Each row holds one of 13 crystals of three elements. The columns give minimum optical phonon frequency, mean nearest-neighbour distance and maximum zone-centre phonon frequency without LO shift. The values come from calculations with PET-OMat-S in UPET.

\begin{tabular}{lrrr}
\hline
crystal & min. optical phonon at Γ (cm⁻¹) & mean nearest-neighbour distance (Å) & max. phonon at Γ, no LO shift (cm⁻¹) \\
\hline
Er2H2C (I-4m2) & 101.6 & 2.1873 & 1488.6 \\
ZrTiGe2 (Pmn2\_1) & 100.9 & 2.6553 & 270.6 \\
Ag2Ir3Ru5 (Cmmm) & 66.6 & 2.6846 & 216.5 \\
ZrTiS2 (P4mm) & 29.6 & 2.5527 & 336.4 \\
AlGaTe3 (Imma) & -144.5 & 2.6983 & 301.6 \\
ScTaO4 (Cmc2\_1) & 48.5 & 1.9697 & 940.7 \\
MgZn3O4 (P3m1) & 75.0 & 1.9999 & 574.3 \\
TiVSi2 (Immm) & 81.3 & 2.5377 & 401.4 \\
Li6NCl3 (I4/m) & -136.7 & 2.0865 & 671.1 \\
TaRhW2 (P4/mmm) & 93.5 & 2.7229 & 222.4 \\
Ag3AuCl4 (P-43m) & -35.3 & 2.6113 & 193.6 \\
ZrHfSi2 (Pmm2) & -70.1 & 2.6228 & 385.4 \\
TiCrN (Cmmm) & 99.3 & 1.9784 & 655.6 \\
\hline
\end{tabular}

Of the crystals in the table, TaRhW2 has the largest mean nearest-neighbour distance, at 2.7229 Å. The smallest mean nearest-neighbour distance belongs to ScTaO4, at 1.9697 Å. The table shows a tendency. As the maximum zone-centre phonon frequency without LO shift grows, the mean nearest-neighbour distance mostly falls. The tendency fails for AlGaTe3 and Ag3AuCl4. The maximum zone-centre phonon frequency without LO shift is 301.6 cm⁻¹ for AlGaTe3 and 193.6 cm⁻¹ for Ag3AuCl4. The mean nearest-neighbour distance is 2.6983 Å for AlGaTe3 and 2.6113 Å for Ag3AuCl4, so that of AlGaTe3 is larger. Er2H2C and TiCrN form another exception. Er2H2C has the higher maximum zone-centre phonon frequency without LO shift of the two, at 1488.6 cm⁻¹ against 655.6 cm⁻¹. Its mean nearest-neighbour distance, however, is larger than that of TiCrN, at 2.1873 Å against 1.9784 Å. In this table, a phonon frequency below zero is an imaginary frequency. The structure in this form is then not stable.